Here are calculated values for 7 crystals that contain indium, covering effective hole mass and mean nearest-neighbour distance, obtained with r2SCAN using the unnamed plane-wave code.

```
crystal,structure,hole mass (mₑ),mean nearest-neighbour distance (Å)
In4SbAsP2,I-42m,0.07,2.6229
ScAlIn4As6,P3m1,0.20,2.5935
In5As3P2,R3m,0.08,2.5923
Ga7InAs8,Pm,0.13,2.4601
In2NiF4,I4/mmm,1.32,2.2277
AlGaInBP4,Pm,0.27,2.2083
Sc4Al2GaInN8,P2/m,0.33,2.1485
```

In4SbAsP2 has the largest mean nearest-neighbour distance in the table at 2.6229 Å, while Sc4Al2GaInN8 has the smallest at 2.1485 Å. As a rough rule in this table, the effective hole mass is smaller for crystals whose mean nearest-neighbour distance is larger, although not every pair follows it. One pair that goes against the trend is ScAlIn4As6 and In5As3P2. The mean nearest-neighbour distance is 2.5935 Å for ScAlIn4As6 and 2.5923 Å for In5As3P2, while the effective hole mass is 0.20 mₑ and 0.08 mₑ, so the effective hole mass of ScAlIn4As6 is larger despite its larger mean nearest-neighbour distance.